### Mean nearest-neighbour distance, basal-plane Drude plasma energy and basal-plane product of resistivity and mean free path of crystals of two elements

This table gives mean nearest-neighbour distance, basal-plane Drude plasma energy and basal-plane product of resistivity and mean free path for 10 crystals of two elements. Calculations done in the unnamed plane-wave code at the r2SCAN level.

| crystal | structure | mean nearest-neighbour distance (Å) | basal-plane Drude plasma energy (eV) | basal-plane product of resistivity and mean free path (×10⁻¹⁶ Ω m²) |
|---|---|---|---|---|
| Na2Au | I4/mcm | 2.9617 | 4.358 | 24.73 |
| BaAu2 | P6/mmm | 3.0267 | 4.600 | 20.54 |
| MoC | WC type | 2.1931 | 4.363 | 16.00 |
| V2Sn | I4/mmm | 2.6391 | 3.851 | 13.19 |
| YC2 | I4/mmm | 1.6773 | 6.431 | 12.44 |
| Cu3Pt | P-6m2 | 2.5462 | 8.039 | 6.84 |
| NbP2 | P6/mmm | 2.5347 | 8.638 | 6.46 |
| AgPt5 | P4/mmm | 2.7802 | 6.783 | 5.17 |
| Cu2Ru | I4/mmm | 2.5349 | 7.524 | 4.89 |
| V2W | I4/mmm | 2.6293 | 7.441 | 4.61 |

Where the basal-plane Drude plasma energy is higher, the basal-plane product of resistivity and mean free path is mostly smaller. NbP2 is an exception with respect to V2W. Its basal-plane Drude plasma energy is higher (8.638 eV against 7.441 eV), but its basal-plane product of resistivity and mean free path is larger (6.46 ×10⁻¹⁶ Ω m² against 4.61 ×10⁻¹⁶ Ω m²). BaAu2 and V2Sn are another exception. BaAu2 has the higher basal-plane Drude plasma energy (4.600 eV against 3.851 eV), but its basal-plane product of resistivity and mean free path is larger (20.54 ×10⁻¹⁶ Ω m² against 13.19 ×10⁻¹⁶ Ω m²). Na2Au and MoC barely differ in basal-plane Drude plasma energy (4.358 eV, 4.363 eV). In basal-plane product of resistivity and mean free path they are well apart (24.73 ×10⁻¹⁶ Ω m², 16.00 ×10⁻¹⁶ Ω m²).